## Lattice parameter b and lattice parameter a of crystals of space group Ima2 from calculation

The following table gives lattice parameter b and lattice parameter a for 7 crystals of space group Ima2. The values were obtained with PET-OMAD-S+D3(BJ), as implemented in UPET 0.3.1.

| crystal | b (Å) | a (Å) |
|---|---|---|
| GeO2 | 8.0849 | 11.00 |
| SiO2 | 8.4165 | 9.95 |
| GaInSb2 | 8.8423 | 8.82 |
| CO2 | 6.3515 | 8.59 |
| AlInSbAs | 8.5432 | 8.52 |
| Al2SbAs | 8.2890 | 8.28 |
| Mg2SeS | 8.1036 | 8.10 |

The largest lattice parameter a belongs to GeO2 (11.00 Å). The smallest belongs to Mg2SeS (8.10 Å). In this table, the lattice parameter b and the lattice parameter a show no clear relation.